### Change in volume per atom and distance to the site's neighbours for a set of point defects in crystals that contain iron

The table below lists the calculated change in volume per atom and distance to the site's neighbours of 13 point defects in crystals that contain iron. All values were obtained with EAM in LAMMPS 22 Jul 2025.

```
crystal      crystal structure                                                             defect  change in volume (%)  mean distance to neighbours (Å)
Fe5Co4Ni                P4/mmm                                                             10% Cu                  0.31                             2.47
Fe6Co5Ni                  Pmmm                                                           8.33% Cu                  0.27                             2.48
Fe7Ni                    Im-3m                                         Cu-doped, cell of 32 atoms                  0.38                             2.49
FeNi2                   I4/mmm                                                           11.1% Co                 −0.24                             2.51
Fe2Ni                   I4/mmm  Pt-doped, −2% biaxial strain in the (001) plane, cell of 27 atoms                 −0.26                             2.53
FeCoNi                    P3m1                                         Pt-doped, cell of 27 atoms                  0.32                             2.53
Fe2Co2Ni7Pt               Pmm2                                                           14.3% Cu                  0.52                             2.53
Fe2Co3Pt3                P-4m2                                                             25% Cu                 −0.02                             2.58
Fe2CoNi2                  I4mm                                                             10% Al                  1.59                             2.59
Fe2NiPd                 P4/mmm                                                             25% Co                  0.09                             2.60
FeCoPt2                   Cmmm                                                             25% Ni                 −0.25                             2.62
FeNiPt2                 P4/mmm                                                           12.5% Co                  0.00                             2.62
FePt3                   P4/mmm                                         Al-doped, cell of 32 atoms                  0.88                             2.74
```

The largest distance to the site's neighbours in the table belongs to Al-doped FePt3, at 2.74 Å, and the smallest to Fe5Co4Ni with 10% Cu, at 2.47 Å. No clear connection between the change in volume per atom and the distance to the site's neighbours can be seen in these data.